# Crystals of space group P-3m1: longitudinal speed of sound, bulk modulus and formation energy

Below are 11 crystals of space group P-3m1. We calculated their longitudinal speed of sound, bulk modulus and formation energy with PET-MAD-S 1.6, using UPET.

```
crystal     longitudinal speed of sound (km/s)  bulk modulus (GPa)  formation energy (eV/atom)
AlCu2Pt                                   4.71              150.22                     -0.1473
Al2AsP                                    6.08               95.97                     -0.3573
LaY2Cd3                                   3.64               57.48                     -0.3907
La3Cd2Hg                                  2.89               48.92                     -0.4382
Cd6Te5Se                                  3.49               51.49                     -0.4473
CaCd2Sb2                                  3.47               42.11                     -0.5892
Sc2AlRu3                                  5.63              154.21                     -0.6041
SrHfBr2                                   3.23               36.02                     -0.8057
Ba2Ag2BiAs                                3.30               41.24                     -0.8601
TiMoN2                                    8.52              281.72                     -1.1519
KTlI2                                     2.11               13.13                     -1.3487
```

Of all crystals in the table, TiMoN2 has the highest longitudinal speed of sound (8.52 km/s). KTlI2 has the lowest longitudinal speed of sound (2.11 km/s). Compare the longitudinal speed of sound and bulk modulus columns. Mostly, where the longitudinal speed of sound is higher, the bulk modulus is higher too. The trend is not strict. For Ba2Ag2BiAs the longitudinal speed of sound is 3.30 km/s, for La3Cd2Hg it is 2.89 km/s. So Ba2Ag2BiAs has the higher longitudinal speed of sound. But the bulk modulus of Ba2Ag2BiAs (41.24 GPa) is lower than that of La3Cd2Hg (48.92 GPa).